# Calculated band gap and longitudinal speed of sound for crystals that contain aluminium

We calculate the band gap and longitudinal speed of sound of 13 crystals that contain aluminium with LDA in CP2K 2026.2 and collect the values in the table below.

```
crystal,structure,band gap (eV),longitudinal speed of sound (km/s)
Al2AsP,Pmn2_1,1.328,6.739
ScAlAs2,P3m1,1.459,4.766
Cr3AlN,Pm-3m,0.000,8.484
Al2GaSb3,P3m1,0.606,4.574
CaAl2,cubic Laves,0.000,6.839
AlIn2As3,P3m1,0.180,4.539
AlInSbAs,P3m1,0.000,4.370
Al2GaSb2As,Cm,0.799,4.831
Sc3AlN4,P-43m,2.500,8.163
AlGaSbAs,I2_12_12_1,0.706,4.860
Al4PN3,P-43m,0.000,9.527
Al2Co,CdI2 type,0.000,6.636
Al3GaBiAs3,R3m,0.000,4.719
```

Nearly equal longitudinal speeds of sound, 4.766 km/s for ScAlAs2 and 4.719 km/s for Al3GaBiAs3, come with band gaps that differ clearly, 1.459 eV and 0.000 eV. Across these crystals, the band gap does not follow the longitudinal speed of sound in any clear way.